Calculated change in volume per atom, substitution energy and distance to the site's neighbours of arsenic-doped crystals

The table lists the change in volume per atom, substitution energy and distance to the site's neighbours of 8 arsenic-doped crystals. All values were calculated with PET-OMAD-S in UPET.

```
crystal   crystal structure                      defect  change in volume (%)  substitution energy (eV)  mean distance to neighbours (Å)
ScAlCO                 R-3m  As-doped, cell of 32 atoms                 3.966                      0.87                           2.2904
CoNi2Si6               Immm  As-doped, cell of 36 atoms                 1.085                      1.11                           2.3650
Ge                 P6_3/mmc  As-doped, cell of 32 atoms                 0.532                      0.37                           2.5129
Si11Pb                 P3m1  As-doped, cell of 48 atoms                 0.316                      0.41                           2.4529
NaAu2           cubic Laves  As-doped, cell of 24 atoms                -0.782                      1.73                           3.2262
La5Sb3             P6_3/mcm  As-doped, cell of 32 atoms                -0.951                     -0.28                           3.3868
PdBi              NiAs type  As-doped, cell of 32 atoms                -1.360                      0.27                           2.6170
BaMg2Bi2              P-3m1  As-doped, cell of 30 atoms                -1.810                     -0.57                           2.7472
```

As a rule here, the substitution energy is higher in crystals whose change in volume per atom is larger. Not every crystal fits. As-doped ScAlCO has the larger change in volume per atom (3.966 %, against -0.782 % for As-doped NaAu2) but the lower substitution energy (0.87 eV, against 1.73 eV). As-doped NaAu2 has the highest substitution energy in the table, 1.73 eV. The lowest substitution energy belongs to As-doped BaMg2Bi2, at -0.57 eV.

Each defect is neutral, and its energy assumes that atoms are exchanged with the pure elements.